### On the density and mean nearest-neighbour distance of crystals that contain tin

Calculations with rSCAN in VASP provide the density and mean nearest-neighbour distance of the 8 crystals that contain tin gathered in the table below. Unlike the other columns, the mean atomic mass requires no calculation of this kind, since it is fixed by the formula alone. It should be kept in mind that such calculations say nothing about whether every one of these crystals can be made. Some exist only on paper.

```
crystal      structure  mean atomic mass (u)  density (g/cm³)  mean nearest-neighbour distance (Å)
CaSnB2O6           R-3                  27.6            4.192                                 1.54
Si2GeSnO8           P1                  31.3            3.118                                 1.69
GeSn3O8             P2                  46.4            6.923                                 1.96
Nb2SnPb3O9          Pm                  71.3            7.625                                 2.05
Zr2SnPb3O9        Amm2                  71.1            8.223                                 2.10
Fe3Sn            Fm-3m                  71.6            8.700                                 2.61
CuAu2Pd3Sn6      P-3m1                 124.1            9.997                                 2.72
SnS          rock salt                  75.4            5.136                                 2.90
```

Of the crystals listed, SnS has the largest mean nearest-neighbour distance, 2.90 Å, and CaSnB2O6 the smallest, at 1.54 Å. A tendency can be seen between the two properties, in that a higher mean atomic mass usually comes with a larger mean nearest-neighbour distance. Compare Nb2SnPb3O9 and Zr2SnPb3O9. Although the mean atomic mass of Nb2SnPb3O9 is higher (71.3 u against 71.1 u), its mean nearest-neighbour distance (2.05 Å) is smaller than the 2.10 Å of Zr2SnPb3O9. Nb2SnPb3O9 and Fe3Sn have nearly the same mean atomic mass, 71.3 u and 71.6 u, but their mean nearest-neighbour distances differ clearly, at 2.05 Å and 2.61 Å.